For 8 crystals that contain sulfur I ran SCAN calculations in VASP 6.6.1. The table gives the resulting density and minimum direct gap.

```
crystal            density (g/cm³)  minimum direct gap (eV)
PtS (P4_2/mmc)                10.4                     0.90
ZnHgSeS (Pmm2)                 6.5                     0.41
SnSO (P2_13)                   5.9                     0.70
TlReS4 (I4_1/amd)              4.8                     1.20
Ga2CdS4 (I-4)                  4.0                     2.68
MgCd2S3 (Imm2)                 3.9                     2.20
TiGeSn2Se4S4 (C2)              3.9                     1.29
BaNa2SiS4 (I-42m)              2.9                     3.35
```

PtS has the highest density in the table, 10.4 g/cm³. BaNa2SiS4 has the lowest, 2.9 g/cm³. Crystals with a larger minimum direct gap mostly have a lower density. One exception: Ga2CdS4 has a larger minimum direct gap than TiGeSn2Se4S4, 2.68 eV against 1.29 eV, but its density is higher, 4.0 g/cm³ against 3.9 g/cm³.